### Point defects in crystals that contain tin and their density of states near the Fermi level and defect formation energy

The density of states near the Fermi level and defect formation energy in this table came from r2SCAN+D3(BJ)-ATM calculations run in the unnamed code, one for each of the 7 point defects in crystals that contain tin.

| crystal | crystal structure | defect | DOS within 0.4 eV of the Fermi level (states/eV per atom) | defect formation energy (eV) |
|---|---|---|---|---|
| NbSnS4 | P2/m | Sn interstitial, cell of 25 atoms | 0.31 | 0.017 |
| CuPd2Sn | P4/mmm | Cu vacancy, cell of 31 atoms | 0.36 | 0.376 |
| Cu2AuPd6Sn3 | Pmmm | Cu vacancy, cell of 23 atoms | 0.38 | 0.406 |
| CuSn | NiAs type | Cu vacancy, cell of 31 atoms | 0.29 | 0.547 |
| InAg6Sn | Pmm2 | Ag vacancy (site 4 of 4), cell of 31 atoms | 0.29 | 0.703 |
| Pd5GeSn | P4/mmm | Pd vacancy (12-fold site), cell of 27 atoms | 0.24 | 1.277 |
| Sn | diamond | Sn vacancy, cell of 31 atoms | 0.29 | 2.319 |

We saw density of states near the Fermi level run against defect formation energy in the main, so that a higher defect formation energy usually went with a lower density of states near the Fermi level. One exception was the Cu vacancy in Cu2AuPd6Sn3 against the Sn interstitial in NbSnS4. The Cu vacancy in Cu2AuPd6Sn3 had the higher defect formation energy (0.406 eV against 0.017 eV), yet its density of states near the Fermi level was higher, 0.38 states/eV per atom against 0.31 states/eV per atom. For defect formation energy, the range ran from 0.017 eV for the Sn interstitial in NbSnS4 up to 2.319 eV for the Sn vacancy in Sn. All defects were taken as neutral, with energies referred to atoms exchanged with the pure elements.